Included here are 13 single layers that contain sulfur, each with its minimum direct gap, ionisation energy and electron affinity. The calculations were carried out in GPAW at the LDA level. All structures were relaxed with PBEsol in an earlier step, and were not relaxed again for these calculations.

| crystal | minimum direct gap (eV) | ionisation energy (eV) | electron affinity (eV) |
|---|---|---|---|
| ZrHfSn2S8 | 0.17 | 6.69 | 6.52 |
| TaRhS4 | 0.30 | 5.99 | 5.70 |
| SiSnSe2S2 | 0.61 | 6.10 | 5.62 |
| Zr2HfS6 | 1.11 | 6.51 | 5.52 |
| ZrHfS4 | 0.98 | 6.50 | 5.52 |
| GeSnSb4S8 | 0.72 | 5.59 | 5.12 |
| PtSnS4 | 1.66 | 6.23 | 5.11 |
| SrBiS2F | 0.71 | 5.36 | 4.66 |
| MoS2 | 1.81 | 6.23 | 4.42 |
| Sn3SO6 | 2.32 | 5.82 | 3.64 |
| Pb3SO6 | 2.74 | 6.09 | 3.46 |
| Sr3SO6 | 2.54 | 4.56 | 2.03 |
| Ba3SO6 | 2.96 | 4.70 | 1.74 |

ZrHfSn2S8 has the highest ionisation energy of all entries, at 6.69 eV. At the other end is Sr3SO6, with 4.56 eV. There is a broad tendency for a higher ionisation energy to go with a larger electron affinity.

The trend does not hold for PtSnS4 and TaRhS4. Although PtSnS4 has the higher ionisation energy of the two (6.23 eV versus 5.99 eV), its electron affinity of 5.11 eV is smaller than that of TaRhS4 (5.70 eV). Taking only the 3 crystals that contain zirconium, the mean ionisation energy comes to 6.57 eV. The other crystals give a mean of 5.67 eV.